On the density and elastic constant C44 of crystals that contain beryllium

Calculations with PBE in Quantum ESPRESSO yield the density and elastic constant C44 for 9 crystals that contain beryllium. These values make up the table.

| crystal | structure | density (g/cm³) | C44 (GPa) |
|---|---|---|---|
| Be5Pt | F-43m | 7.49 | 155 |
| Be5Au | F-43m | 7.06 | 113 |
| Be3HgS4 | P3m1 | 4.34 | 38 |
| BeSe | zinc blende | 4.22 | 66 |
| ZnBeCdS3 | P3m1 | 3.92 | 25 |
| LiBeAs | P4/nmm | 3.47 | 35 |
| BeO | wurtzite | 2.96 | 137 |
| Sc3BePS4 | P-43m | 2.84 | 47 |
| BeS | zinc blende | 2.35 | 82 |

The elastic constant C44 does not follow the density in any evident way. The 4 crystals that contain sulfur have a mean density of 3.36 g/cm³. The others average 5.04 g/cm³.